Here we look at 14 crystals of space group I-4 that contain selenium. For each one the table gives band gap and volume per atom, calculated with r2SCAN using the unnamed code.

```
crystal      band gap (eV)  volume per atom (Å³)
GaCuHg2Se4            0.00                25.375
Al2CdSe4              2.65                26.065
GaInCu2Se4            0.31                23.170
AlInCu2Se4            0.69                23.054
ZnSiPbSe4             1.30                29.047
CdCuAgSnSe4           0.00                26.200
CaAlGaSe4             3.05                26.886
GaInCdSe4             1.66                27.450
MgAlGaSe4             2.93                25.623
ZnSnPbSe4             0.86                31.490
GaCu2BSe4             1.29                19.294
HfZnCu2Se4            1.28                22.942
AlGaCuSe4             0.00                23.434
ZnGePbSe4             0.84                29.792
```

The band gap has no steady direction along ZnSiPbSe4 1.30 eV, ZnGePbSe4 0.84 eV, ZnSnPbSe4 0.86 eV, even though each step only replaces one element by the next one down its group. The volume per atom does not follow the band gap in any obvious way. Neither one rises or falls with the other across the table.